# Table of band gap and mean nearest-neighbour distance for crystals that contain barium

The band gap and mean nearest-neighbour distance given here for 9 crystals that contain barium came from MS-B86bl calculations run in VASP.

| crystal | structure | band gap (eV) | mean nearest-neighbour distance (Å) |
|---|---|---|---|
| Ba3SeS2 | P-3m1 | 2.5 | 3.2598 |
| Ba2CuO3 | Immm | 0.0 | 2.2123 |
| BaTiO3 | R3m | 2.6 | 2.0828 |
| Ba2ZrTiO6 | Fm-3m | 2.7 | 2.1975 |
| Ba2TiSnO6 | Fm-3m | 3.0 | 2.1873 |
| Ba2IrO4 | I4/mmm | 0.0 | 2.2290 |
| Ba2HfTiO6 | Fm-3m | 2.7 | 2.1939 |
| BaPbO3 | cubic perovskite | 0.0 | 2.3536 |
| BaBr2 | fluorite | 5.4 | 3.3996 |

No clear connection between the band gap and the mean nearest-neighbour distance appeared in these data. BaBr2 came out with the largest mean nearest-neighbour distance (3.3996 Å), while BaTiO3 had the smallest (2.0828 Å).